## Density of states near the Fermi level and work function of films that contain tin

The table lists 6 films that contain tin with their density of states near the Fermi level and work function. All values were calculated with PW91 in PySCF. Before these calculations, each crystal structure had been relaxed with PBEsol.

| crystal | crystal structure | film | DOS within 0.2 eV of the Fermi level (states/eV per atom) | work function (eV) |
|---|---|---|---|---|
| SnPb3(0001) | P6_3/mmc | 8.5 Å | 0.9 | 3.87 |
| Mo3Sn(0001) | P6_3/mmc | 4.7 Å | 0.8 | 4.89 |
| SnC(001) | Pnnm | 5.3 Å | 0.5 | 4.43 |
| Pt2Sn3(0001) | P6_3/mmc | 13.0 Å | 0.4 | 3.85 |
| CuAuSn(001) | – | 13 Å, Sn at the surface | 0.4 | 4.53 |
| SnP(100) | I4mm | 11.5 Å | 0.3 | 4.76 |

Knowing the work function of a crystal here does not help to guess its density of states near the Fermi level.